### Computed electron affinity and band gap of selected films that contain cadmium

For this report I calculated the electron affinity and band gap of 6 films that contain cadmium, using TPSS in VASP, and the results are gathered in the table below. The crystal structures had already been relaxed with PBE before these calculations were done.

<table>
<tr><th>crystal</th><th>crystal structure</th><th>film</th><th>electron affinity (eV)</th><th>band gap (eV)</th></tr>
<tr><td>AlInCdO4(11-20)</td><td>R3m</td><td>8.4 Å</td><td>4.52</td><td>1.270</td></tr>
<tr><td>V2Cd2O7(110)</td><td>C2/m</td><td>11.1 Å</td><td>4.51</td><td>2.709</td></tr>
<tr><td>CdS(10-10)</td><td>P6_3mc</td><td>10.9 Å</td><td>4.44</td><td>1.323</td></tr>
<tr><td>Cd5TeSe4(100)</td><td>I-4m2</td><td>8.9 Å</td><td>4.19</td><td>1.337</td></tr>
<tr><td>ZnCd2Se3(100)</td><td>I-4m2</td><td>4.3 Å</td><td>3.62</td><td>2.115</td></tr>
<tr><td>CsCdBr3(10-10)</td><td>P6_3/mmc</td><td>6.8 Å</td><td>2.41</td><td>3.480</td></tr>
</table>

Looking at the band gap, the two ends of the range are CsCdBr3(10-10) at 3.480 eV and AlInCdO4(11-20) at 1.270 eV. The data suggest that the band gap tends to decrease as the electron affinity increases, even if not every crystal follows this. V2Cd2O7(110) goes against this. Its electron affinity is larger than that of Cd5TeSe4(100) (4.51 eV against 4.19 eV), yet its band gap is larger (2.709 eV against 1.337 eV). V2Cd2O7(110) (electron affinity 4.51 eV) and CdS(10-10) (electron affinity 4.44 eV) are nearly identical in electron affinity but not in band gap, which is 2.709 eV and 1.323 eV respectively.